The lattice parameter b, density and effective electron mass shown here were calculated for 7 crystals of space group Cmcm that contain iodine with VASP at the r2SCAN level.

| crystal | b (Å) | density (g/cm³) | electron mass (mₑ) |
|---|---|---|---|
| SrTlI3 | 15.395 | 5.1 | 0.5 |
| AgPbI3 | 14.492 | 6.3 | 0.4 |
| CsCu2I3 | 13.911 | 4.9 | 0.3 |
| TlPbI3 | 15.222 | 6.2 | 0.4 |
| CsBaI3 | 16.343 | 4.1 | 0.7 |
| CsAg2I2Br | 14.274 | 4.7 | 0.3 |
| InPbI3 | 15.127 | 5.6 | 0.4 |

Lattice parameter b and effective electron mass mostly change together, with larger lattice parameters b going along with larger effective electron masses. CsBaI3 has the largest lattice parameter b in the table (16.343 Å), and CsCu2I3 has the smallest lattice parameter b (13.911 Å).